### Maximum gap near the Fermi level, defect formation energy and maximum shift of a host atom of point defects in crystals that contain germanium

Using PBEsol as implemented in the unnamed plane-wave code, we obtain the maximum gap near the Fermi level, defect formation energy and maximum shift of a host atom of 12 point defects in crystals that contain germanium, shown in the table.

| crystal | crystal structure | defect | max. gap near the Fermi level (eV) | defect formation energy (eV) | max. shift of a host atom (Å) |
|---|---|---|---|---|---|
| Ge3Sn3N8 | C2 | N vacancy (site 2 of 4), cell of 27 atoms | 0.605 | 1.3 | 0.3 |
| TiPtGe | R3m | O interstitial, −0.5% biaxial strain in the (111) plane, cell of 25 atoms | 0.620 | -0.4 | 0.5 |
| CsGeBr3 | R3m | Br interstitial, cell of 36 atoms | 0.939 | 0.3 | 1.6 |
| GeSn3O8 | C2/m | Sn vacancy (site 2 of 2), cell of 35 atoms | 1.150 | 12.0 | 0.2 |
| Hf2GeSnO8 | Immm | O vacancy (next to 1 Ge, 1 Hf and 1 Sn), cell of 35 atoms | 1.161 | 4.3 | 0.6 |
| Ge3N4 | Fd-3m | Ge vacancy (4-fold site), cell of 27 atoms | 1.441 | 8.0 | 0.3 |
| Si2GeSnO8 | Imm2 | O vacancy (site 3 of 4), cell of 35 atoms | 2.021 | 4.9 | 0.5 |
| Si2Ge3SnN8 | Pm | Sn-on-Si antisite (site 2 of 2), cell of 42 atoms | 2.101 | 3.7 | 0.5 |
| SiGe5N8 | Cc | Si-on-Ge antisite (site 1 of 5), cell of 28 atoms | 2.713 | -2.3 | 0.1 |
| ScInSiGeO7 | P1 | H interstitial, cell of 34 atoms | 3.104 | 1.2 | 0.7 |
| SiGeO4 | C222_1 | Li interstitial, cell of 25 atoms | 3.889 | -0.4 | 0.2 |
| Si3GeO8 | C2 | O vacancy (site 3 of 4), cell of 47 atoms | 4.396 | 5.2 | 0.9 |

Across the table, the defect formation energy does not follow the maximum shift of a host atom in any clear way. Separating the 5 crystals that contain tin from the rest gives mean values of defect formation energy of 5.2 eV and 1.7 eV, respectively. We consider neutral defects only, and the energies assume atoms exchanged with the pure elements.